Elastic constant C44, elastic constant C33, volume per atom and Poisson's ratio of crystals that contain silver

I calculated the elastic constant C44, elastic constant C33, volume per atom and Poisson's ratio of 9 crystals that contain silver with PET-MAD-S 1.6 in UPET 0.3.1, and the results are in the table below.

```
crystal            C44 (GPa)  C33 (GPa)  volume per atom (Å³)  Poisson's ratio
TiAl2Ag (P-6m2)         59.2        194                  16.3            0.272
TiAl2Ag (P4/mmm)        59.1         94                  16.1            0.301
Al2CuAg (P3m1)          39.0        179                  15.1            0.326
Ti2AlAg (P3m1)          32.7        193                  16.9            0.398
BeAgSb (P6_3mc)         16.1         92                  19.9            0.355
RbAgS (P4/nmm)          12.9         43                  25.6            0.292
HfBeAg2S4 (I-42m)       11.4         82                  21.2            0.404
NaAgIBr (R3m)            9.6         38                  28.1            0.344
CuAgBr2 (R3m)            1.3         67                  25.9            0.452
```

There is a general tendency for the elastic constant C33 and the elastic constant C44 to rise together, though not in every case. This does not hold for Ti2AlAg and TiAl2Ag (P4/mmm). Although Ti2AlAg has a higher elastic constant C33, 193 GPa against 94 GPa, its elastic constant C44 of 32.7 GPa is lower than the 59.1 GPa of TiAl2Ag (P4/mmm).